**Calculation of density, formation energy and volume per atom for crystals that contain zinc**

For 12 crystals that contain zinc, the density, formation energy and volume per atom were calculated with SevenNet at the SevenNet-0 level. The results are given in the table. The column for the mean atomic mass is given by the formula and does not depend on the calculations.

| crystal | mean atomic mass (u) | density (g/cm³) | formation energy (eV/atom) | volume per atom (Å³) |
|---|---|---|---|---|
| ZnInNiP (P3m1) | 67.5 | 6.245 | -0.1873 | 17.938 |
| Zn3P2 (P4_2/nmc) | 51.6 | 4.530 | -0.2096 | 18.920 |
| ZnCdHg2Te4 (Pmm2) | 136.2 | 6.501 | -0.3303 | 34.783 |
| ZnPt3S4O2 (Amm2) | 81.1 | 8.396 | -0.3432 | 16.037 |
| MgZnHg2Te4 (Pmm2) | 125.2 | 6.051 | -0.4262 | 34.346 |
| Zn2HgSeS2 (P3m1) | 79.1 | 5.617 | -0.5431 | 23.375 |
| Li2Zn3Te4 (P-43m) | 80.0 | 4.825 | -0.6612 | 27.546 |
| Zr4ZnGeC2 (P-6m2) | 65.9 | 6.396 | -0.7125 | 17.101 |
| MgZn2S3 (Pmm2) | 41.9 | 3.283 | -1.0037 | 21.183 |
| ZnGeO3 (C2/m) | 37.2 | 5.276 | -1.5779 | 11.708 |
| ZnCuF4 (I4/mcm) | 34.2 | 5.093 | -1.8048 | 11.135 |
| CaZn2O3 (I4/mmm) | 36.5 | 5.255 | -1.8411 | 11.524 |

Crystals with a larger volume per atom tend to have a higher mean atomic mass as well. MgZn2S3 goes against this: its volume per atom is larger than that of ZnPt3S4O2 (21.183 Å³ against 16.037 Å³), yet its mean atomic mass is lower (41.9 u against 81.1 u). Among the crystals listed, the volume per atom is largest for ZnCdHg2Te4, at 34.783 Å³, and smallest for ZnCuF4, at 11.135 Å³. Averaged over the 3 crystals that contain tellurium, the volume per atom is 32.225 Å³. For the remaining crystals, the average is 16.547 Å³. It should be kept in mind that the synthesis of all these crystals is not demonstrated by such calculations, and some are known only on paper.